We calculate the minimum optical phonon frequency, formation energy and transverse speed of sound of 9 crystals with the Heusler structure that contain aluminium with PBEsol in GPAW, and the following table reports the results.

| crystal | min. optical phonon at Γ (cm⁻¹) | formation energy (eV/atom) | transverse speed of sound (km/s) |
|---|---|---|---|
| VAlFe2 | 237 | −0.4586 | 4.596 |
| Li2TiAl | 238 | 0.1022 | 4.361 |
| Al2CoRu | 219 | −0.6196 | 4.060 |
| TiAlRu2 | 190 | −0.7221 | 3.456 |
| TiAlNi2 | 119 | −0.6394 | 3.336 |
| AlRu2Mo | 149 | −0.2819 | 3.140 |
| AlOs2Mo | 178 | −0.1032 | 2.889 |
| LiAlAg2 | 106 | −0.2639 | 2.343 |
| LaAlHg2 | 77 | −0.4291 | 0.854 |

Among these crystals, VAlFe2 has the highest transverse speed of sound, 4.596 km/s, and LaAlHg2 the lowest, 0.854 km/s. Crystals with a higher minimum optical phonon frequency mostly have a higher transverse speed of sound as well. AlOs2Mo and TiAlNi2 depart from the trend. With a minimum optical phonon frequency of 178 cm⁻¹, AlOs2Mo exceeds TiAlNi2 (119 cm⁻¹), yet the transverse speed of sound of AlOs2Mo, 2.889 km/s, is lower than that of TiAlNi2, 3.336 km/s.